**Crystals that contain terbium: volumes per atom**

The table lists the volumes per atom of 7 crystals that contain terbium, calculated with PBE in VASP. Mean atomic masses were taken from the formulas and did not come from the calculations.

```
crystal           volume per atom (Å³)  mean atomic mass (u)
TbW (rock salt)                  24.59                171.38
Tb3YPb (P4mm)                    33.16                154.58
Tb2PbF (P6/mmm)                  32.56                136.01
TbOsB (P4/nmm)                   18.15                119.99
TbW2Si3 (Cmmm)                   17.08                101.81
TbW2Si3 (P4/mmm)                 18.31                101.81
TbHgB4 (P2/m)                    11.84                 67.13
```

Of all entries, the volume per atom of Tb3YPb was largest (33.16 Å³), and that of TbHgB4 was smallest (11.84 Å³). As a tendency, the mean atomic mass was higher for crystals with a larger volume per atom. Against this tendency, the mean atomic mass of Tb3YPb (154.58 u) was lower than that of TbW (171.38 u), even though its volume per atom was larger (33.16 Å³ against 24.59 Å³).